**Density of states near the Fermi level and Fermi velocity of crystals that contain nitrogen**

None of the values below were measured. The density of states near the Fermi level and Fermi velocity of these 11 crystals that contain nitrogen were calculated with r2SCAN in the unnamed code. The column for mean atomic mass is the exception here: it is read off the formula, not computed.

| crystal | DOS within 0.2 eV of the Fermi level (states/eV per atom) | mean Fermi velocity (×10⁵ m/s) | mean atomic mass (u) |
|---|---|---|---|
| ZnN (zinc blende) | 0.75 | 4.70 | 39.7 |
| AlGaBiN (Pmm2) | 0.33 | 7.80 | 79.9 |
| TaWN2 (P-6m2) | 0.41 | 5.54 | 98.2 |
| TiNbCN (P4/mmm) | 0.36 | 7.75 | 41.7 |
| V2CN (R-3m) | 0.51 | 3.95 | 32.0 |
| LaN2 (I4/mmm) | 0.63 | 4.71 | 55.6 |
| VWN2 (P3m1) | 0.63 | 2.56 | 65.7 |
| ZrVN2 (P4/mmm) | 0.41 | 4.08 | 42.5 |
| NbMoN2 (P-3m1) | 0.40 | 6.07 | 54.2 |
| LaHfN2 (R-3m) | 0.26 | 7.17 | 86.4 |
| TiNbCN (R3m) | 0.34 | 6.46 | 41.7 |

Looking at density of states near the Fermi level alone, ZnN leads with 0.75 states/eV per atom, and LaHfN2 trails with 0.26 states/eV per atom. Where the density of states near the Fermi level is higher, the Fermi velocity is mostly lower. ZnN and V2CN go against this tendency. ZnN has the higher density of states near the Fermi level (0.75 states/eV per atom against 0.51 states/eV per atom), yet its Fermi velocity is higher than that of V2CN: 4.70 ×10⁵ m/s compared with 3.95 ×10⁵ m/s.